## Calculated effective electron mass and band gap for crystals of space group Pm that contain oxygen

I ran PBE calculations in SIESTA for 16 crystals of space group Pm that contain oxygen. The table gives their effective electron mass and band gap. The crystal structures had been relaxed beforehand with PBEsol, a different method from the one used here. The mean atomic mass was not calculated. It is read off from the formula of each crystal.

```
crystal      electron mass (mₑ)  mean atomic mass (u)  band gap (eV)
Na2AsPH8O10               0.687                 14.54            4.4
Na2H2SO                   0.395                 16.01            3.0
K2H2SO                    0.456                 21.38            3.3
ZnBe2CdO4                 0.312                 32.48            1.5
SiGe2SnO8                 0.255                 35.00            1.5
HfSi2GeO8                 0.562                 36.27            1.8
MgZn2CdO4                 0.185                 41.43            0.9
K2TaNbO6                  0.467                 44.80            1.9
AlIn3O6                   0.164                 46.74            0.7
Mg3Cd5O8                  0.170                 47.68            0.6
Hf2SiGeO8                 0.473                 48.81            2.5
BaTi2PbO6                 0.819                 53.63            1.9
Ta3NbO10                  0.599                 56.84            2.0
BaZr2PbO6                 0.710                 62.30            3.3
Lu3AlO6                   0.354                 64.79            2.1
BaSn2PbO6                 0.211                 67.79            0.8
```

Crystals with a larger band gap mostly have a larger effective electron mass as well. It is a tendency, not a strict rule. Compare K2H2SO with BaTi2PbO6. K2H2SO has the larger band gap of the two, 3.3 eV against 1.9 eV. Its effective electron mass is still smaller, 0.456 mₑ against 0.819 mₑ. BaTi2PbO6 comes out with the largest effective electron mass, 0.819 mₑ. At the other end is AlIn3O6, with 0.164 mₑ. Split the table by whether the crystals contain cadmium. The 3 that do average 0.222 mₑ in effective electron mass, the others 0.473 mₑ.